### Density of states near the Fermi level and surface energy of films with (010) faces that contain silicon from calculation

Below are 16 films with (010) faces that contain silicon. For each one, GPAW 26.7.0 calculations at the r2SCAN level give the density of states near the Fermi level and surface energy shown.

```
crystal,crystal structure,film,DOS within 0.2 eV of the Fermi level (states/eV per atom),surface energy (J/m²)
TiIrSi2(010),Pmc2_1,4.6 Å,0.613,1.51
NiPtSiGe(010),P2_1/m,7.1 Å,0.491,1.57
PtIrSiGe(010),Pmn2_1,11.0 Å,0.526,2.08
Mo2Si3Ge(010),Amm2,4.6 Å,0.599,2.04
NiPdSiGe(010),Pmc2_1,11.8 Å,0.462,1.71
ZrTiSi4(010),P-1,5.0 Å,0.407,1.56
Pd2SiGe(010),Pmc2_1,18.5 Å,0.360,1.62
MoSiGe(010),Fdd2,11.0 Å,0.564,1.50
PdPtSi2(010),Pmc2_1,18.0 Å,0.411,2.07
TiCoSi4(010),Amm2,6.9 Å,0.380,1.28
Ta2WMoSi8(010),Cmm2,12.0 Å,0.397,2.21
W3MoSi8(010),Cmmm,3.9 Å,0.977,2.53
WMoSi3Ge(010),Amm2,9.1 Å,0.418,2.18
NiSi(010),Pmmn,14.6 Å,0.301,1.75
CoPtSiGe(010),Pmc2_1,18.1 Å,0.286,1.89
CoPtSi2(010),Pmc2_1,11.8 Å,0.291,2.18
```

W3MoSi8(010) has the highest density of states near the Fermi level in the table, 0.977 states/eV per atom, and CoPtSiGe(010) has the lowest, 0.286 states/eV per atom. The density of states near the Fermi level and the surface energy show no clear relation in this table. The density of states near the Fermi level is 0.407 states/eV per atom for ZrTiSi4(010) and 0.411 states/eV per atom for PdPtSi2(010), almost equal. The surface energy, however, is 1.56 J/m² for ZrTiSi4(010) and 2.07 J/m² for PdPtSi2(010). Split the table into the 3 crystals that contain cobalt and the rest. The mean density of states near the Fermi level is 0.319 states/eV per atom in the first group and 0.502 states/eV per atom in the second.